Calculated outward shift of the neighbours, defect formation energy and density of states near the Fermi level of palladium vacancies

Here we list 12 palladium vacancies together with their outward shift of the neighbours, defect formation energy and density of states near the Fermi level. The values are results of PBEsol calculations that we run in Quantum ESPRESSO.

| crystal | crystal structure | defect | mean outward shift of neighbours (Å) | defect formation energy (eV) | DOS within 0.4 eV of the Fermi level (states/eV per atom) |
|---|---|---|---|---|---|
| PdPt | P4/mmm | Pd vacancy, −0.5% biaxial strain in the (001) plane, cell of 31 atoms | -0.06 | 1.228 | 1.46 |
| PdF3 | R-3c | Pd vacancy, cell of 31 atoms | 0.20 | 3.374 | 0.82 |
| Fe2PdPt | I4/mmm | Pd vacancy, cell of 31 atoms | -0.04 | 2.254 | 0.76 |
| Y3Pd4 | R-3 | Pd vacancy (site 2 of 3), cell of 27 atoms | -0.02 | 1.688 | 0.57 |
| MnPd | P4/mmm | Pd vacancy, cell of 31 atoms | -0.04 | 2.408 | 0.54 |
| PdTe | NiAs type | Pd vacancy, cell of 31 atoms | -0.03 | 0.526 | 0.51 |
| SrPd2 | cubic Laves | Pd vacancy, cell of 23 atoms | 0.01 | 0.926 | 0.44 |
| Pd2Si | I4/mmm | Pd vacancy, +1.5% biaxial strain in the (001) plane, cell of 23 atoms | -0.03 | 1.120 | 0.43 |
| BaPd2As2 | P4/mmm | Pd vacancy, cell of 29 atoms | -0.03 | 0.896 | 0.41 |
| Li2CdPd | Heusler | Pd vacancy, cell of 31 atoms | -0.05 | 1.165 | 0.34 |
| PdPtSiGe | Pmn2_1 | Pd vacancy, cell of 31 atoms | -0.09 | 1.531 | 0.28 |
| PdPtGe | P-62m | Pd vacancy, cell of 26 atoms | -0.01 | 1.032 | 0.24 |

The outward shift of the neighbours does not follow the defect formation energy in any clear way here. The Pd vacancy in PdF3 shows the largest outward shift of the neighbours in the table, at 0.20 Å, while the Pd vacancy in PdPtSiGe has the smallest, at -0.09 Å.

The defects are neutral, and their energies refer to atoms exchanged with the pure elements.